### Density of states near the Fermi level and maximum shift of a host atom of point defects in crystals that contain platinum

Below are the density of states near the Fermi level and maximum shift of a host atom for 9 point defects in crystals that contain platinum. All values come from PBEsol calculations that I ran in VASP 6.6.1.

| crystal | crystal structure | defect | DOS within 0.4 eV of the Fermi level (states/eV per atom) | max. shift of a host atom (Å) |
|---|---|---|---|---|
| In7Pt3 | Im-3m | In vacancy (7-fold site), cell of 39 atoms | 0.32 | 0.36 |
| YPt2Si2 | P4/nmm | Si-on-Pt antisite (4-fold site), cell of 30 atoms | 0.36 | 0.06 |
| Al5Co2Cu2Pt | P4mm | Co vacancy (site 2 of 2), cell of 39 atoms | 0.39 | 0.08 |
| PtMoO4 | Cmmm | Mo vacancy, cell of 23 atoms | 0.44 | 0.18 |
| PtTe | R-3m | Te interstitial, cell of 29 atoms | 0.45 | 2.20 |
| Ni3Pt3Sb2 | P-4m2 | Sb vacancy (next to 4 Ni and 8 Pt), cell of 31 atoms | 0.72 | 0.08 |
| PtMo | WC type | Mo-on-Pt antisite, −1% biaxial strain in the (0001) plane, cell of 36 atoms | 0.80 | 0.04 |
| PtRu3 | Cu3Au type | Ru-on-Pt antisite, cell of 32 atoms | 1.03 | 0.02 |
| PtIr | R-3m | Pt-on-Ir antisite, cell of 32 atoms | 1.30 | 0.03 |

Sorting the table by maximum shift of a host atom puts most crystals in roughly the reverse order by density of states near the Fermi level, so a larger maximum shift of a host atom usually means a lower density of states near the Fermi level. I find that the Te interstitial in PtTe and the Si-on-Pt antisite in YPt2Si2 break the tendency. The Te interstitial in PtTe has the larger maximum shift of a host atom (2.20 Å to 0.06 Å), while its density of states near the Fermi level, 0.45 states/eV per atom, is higher than that of the Si-on-Pt antisite in YPt2Si2, 0.36 states/eV per atom.